## Volume per atom and bulk modulus of crystals that contain sulfur

Below are volume per atom and bulk modulus for 15 crystals that contain sulfur. The values come from PET-OMAD-S calculations run in UPET.

| crystal | structure | volume per atom (Å³) | bulk modulus (GPa) |
|---|---|---|---|
| Na2HgSI | P4/mmm | 29.620 | 22.6 |
| TiSn3Te3SeS4 | Cm | 25.921 | 31.8 |
| Mg4Te2SeS | Aem2 | 28.421 | 41.6 |
| Ca3SiS | Pm-3m | 27.809 | 45.3 |
| Cd6Te2Se3S | Cm | 29.420 | 47.8 |
| Ca5Se4S | Immm | 24.641 | 50.9 |
| Mg2ZnCdSeS3 | Cm | 22.996 | 58.5 |
| CdHg3S4 | Cm | 25.164 | 59.0 |
| Li4CuAg3S4 | I-42m | 16.405 | 62.7 |
| Zn6Se5S | Cm | 21.811 | 63.8 |
| BeCd2HgS4 | Pm | 21.684 | 64.4 |
| CdCu3Se2S2 | P3m1 | 19.818 | 72.7 |
| Al2Cu2Se3S | C2 | 20.410 | 74.0 |
| Lu4Se3S | Pm-3m | 20.996 | 85.8 |
| Pt4TeS3 | I-42m | 20.257 | 114.0 |

Crystals with a larger volume per atom mostly have a lower bulk modulus. The tendency does not always hold. For Lu4Se3S, the volume per atom is larger than for Li4CuAg3S4 (20.996 Å³ against 16.405 Å³), and still its bulk modulus is higher (85.8 GPa against 62.7 GPa). Nearly equal volume per atom (20.410 Å³ for Al2Cu2Se3S, 20.257 Å³ for Pt4TeS3) comes here with clearly different bulk modulus, 74.0 GPa against 114.0 GPa. 114.0 GPa for Pt4TeS3 is the highest bulk modulus listed. The lowest is 22.6 GPa, for Na2HgSI.